Volume per atom, bulk modulus, formation energy and Young's modulus of crystals of space group Cmmm

The table below lists the volume per atom, bulk modulus, formation energy and Young's modulus of 15 crystals of space group Cmmm, calculated with SevenNet-l3i5 in SevenNet.

```
crystal,volume per atom (Å³),bulk modulus (GPa),formation energy (eV/atom),Young's modulus (GPa)
HfTiTa2O8,11.95,200,-2.9397,212
CaHgF4,17.14,61,-2.6780,35
CsRb3K2Br6,36.91,14,-1.7898,14
LiInO2,13.88,70,-1.6738,52
GeSnO4,11.15,190,-1.5772,257
MnAl4NiRh2,13.23,156,-0.7933,139
LuYMgGe2,21.95,73,-0.7571,88
LaLuMgGe2,23.67,68,-0.7301,81
Al8Ni5Cu2Ir,12.57,157,-0.6038,89
AlCu2Pt,13.60,152,-0.3494,123
TaMo,17.00,228,-0.1364,138
Fe5Co3Ni2,11.26,233,-0.0857,203
AlCu2B2,10.41,172,0.1045,80
CoCu,11.35,203,0.1127,174
CoAg,14.53,140,0.2559,93
```

At one end of the Young's modulus range stands GeSnO4 with 257 GPa. At the other end stands CsRb3K2Br6 with 14 GPa. Crystals with a higher Young's modulus tend to have a higher bulk modulus as well.

The trend does not hold for every pair. CoAg has the higher Young's modulus (93 GPa against 80 GPa), yet its bulk modulus is lower than that of AlCu2B2 (140 GPa against 172 GPa). The mean Young's modulus is 174 GPa over the 3 crystals that contain oxygen and 105 GPa over the rest. With Young's modulus values of 81 GPa and 80 GPa, LaLuMgGe2 and AlCu2B2 are almost equal in this respect. Their bulk moduli, 68 GPa and 172 GPa, differ clearly.

The calculations leave open whether each of these crystals can be made. Some exist only on paper.